The table below gives surface energy, band gap and ionisation energy for 12 films that contain magnesium. All values were obtained from r2SCAN calculations carried out in GPAW 26.7.0.

\begin{tabular}{lrrrrr}
\hline
crystal & crystal structure & film & surface energy (J/m²) & band gap (eV) & ionisation energy (eV) \\
\hline
Mg4PBr5(10-10) & P-62m & 13.6 Å & 0.129 & 2.93 & 5.8 \\
MgPb2Te2Se(110) & I4mm & 9.4 Å & 0.243 & 1.08 & 4.7 \\
Mg2Ge(110) & antifluorite & 13.5 Å & 0.872 & 0.65 & 4.0 \\
MgTiO3(001) & C2/m & 12.7 Å & 0.705 & 3.37 & 6.8 \\
MgZn2Se3(010) & Imm2 & 18.3 Å & 0.420 & 2.48 & 6.3 \\
MgHgTe2(11-20) & R3m & 9.2 Å & 0.262 & 1.70 & 5.6 \\
MgPbSeS(11-20) & P-6m2 & 9.9 Å & 0.446 & 1.38 & 5.3 \\
MgCdS2(11-20) & R-3m & 11.4 Å & 0.852 & 1.32 & 5.3 \\
Sr2MgWO6(100) & I4/m & 5.5 Å & 1.231 & 3.06 & 5.0 \\
Mg2Si(110) & antifluorite & 9.0 Å & 0.885 & 0.76 & 4.0 \\
MgS2(11-20) & R-3m & 9.8 Å & 0.678 & 1.43 & 5.2 \\
MgSiO3(11-20) & R3c & 7.3 Å & 1.195 & 4.43 & 6.9 \\
\hline
\end{tabular}

Of all entries, MgSiO3(11-20) shows the largest band gap and Mg2Ge(110) the smallest, at 4.43 eV and 0.65 eV respectively. Crystals with a higher ionisation energy tend to have a larger band gap as well, although the trend is not strict.

MgHgTe2(11-20) runs against this trend. Its ionisation energy is higher than that of Sr2MgWO6(100) (5.6 eV against 5.0 eV), yet its band gap is smaller (1.70 eV against 3.06 eV). The 3 crystals that contain oxygen have a mean band gap of 3.62 eV, the others one of 1.53 eV.